**Crystals that contain oxygen: band gap and volume per atom**

The band gap and volume per atom listed here for 12 crystals that contain oxygen are calculated values. We obtained them with PBE in SIESTA 5.4.2.

| crystal | structure | band gap (eV) | volume per atom (Å³) |
|---|---|---|---|
| Ir2RuWO8 | P2/m | 0.00 | 11.055 |
| KAlSiO4 | P6_3 | 4.51 | 14.919 |
| La2WO6 | I-42m | 4.06 | 16.885 |
| ZnSiO3 | Ibam | 3.57 | 14.466 |
| ZrWO5 | Pmn2_1 | 1.13 | 14.774 |
| Zn4SnO5 | R3m | 0.00 | 13.592 |
| LaTiO3 | P3m1 | 0.00 | 13.548 |
| Ni3O4 | Fd-3m | 0.00 | 9.662 |
| NbPO4 | Cmcm | 0.00 | 11.253 |
| Sr2AlBiO6 | P4/mmm | 0.00 | 13.742 |
| Ba2TaBiO6 | Fm-3m | 2.77 | 16.490 |
| TiO2 | P6_3/mmc | 3.25 | 24.691 |

The volume per atom ranges from 9.662 Å³ for Ni3O4 to 24.691 Å³ for TiO2. As a rule, the band gap is larger where the volume per atom is larger. This is a tendency, not a strict law. TiO2 and KAlSiO4 go against this tendency. TiO2 has the larger volume per atom of the two (24.691 Å³ against 14.919 Å³), yet its band gap (3.25 eV) is smaller than that of KAlSiO4 (4.51 eV).

Measured band gaps are usually larger than those calculated with PBE.